Table of maximum zone-centre phonon frequency without LO shift and Poisson's ratio for crystals of three elements

Calculations with PBEsol, performed in the unnamed code, provide the maximum zone-centre phonon frequency without LO shift and Poisson's ratio of the 8 crystals of three elements tabulated below.

| crystal | structure | max. phonon at Γ, no LO shift (cm⁻¹) | Poisson's ratio |
|---|---|---|---|
| Ge2SnC3 | Imm2 | 731.6 | 0.200 |
| Ta2Al5Ag | P4/mmm | 320.7 | 0.270 |
| ZrTaSi2 | R-3m | 370.9 | 0.320 |
| Sc6As2S | C2/m | 392.1 | 0.246 |
| MgGeSe3 | R-3 | 261.3 | 0.344 |
| Ac2ZnPb | Heusler | 89.5 | 0.351 |
| Ti2CuRh | P4/mmm | 281.1 | 0.393 |
| ZnBeS2 | Pmc2_1 | 581.9 | 0.274 |

Ordering the crystals by maximum zone-centre phonon frequency without LO shift shows that the Poisson's ratio mostly runs the other way. Those with a higher maximum zone-centre phonon frequency without LO shift usually have a lower Poisson's ratio. Against this tendency, ZrTaSi2 has a higher maximum zone-centre phonon frequency without LO shift than Ta2Al5Ag (370.9 cm⁻¹ and 320.7 cm⁻¹) but a higher Poisson's ratio (0.320 and 0.270). The crystals Ge2SnC3 and Ac2ZnPb mark the two ends of the range in maximum zone-centre phonon frequency without LO shift, with 731.6 cm⁻¹ and 89.5 cm⁻¹, respectively.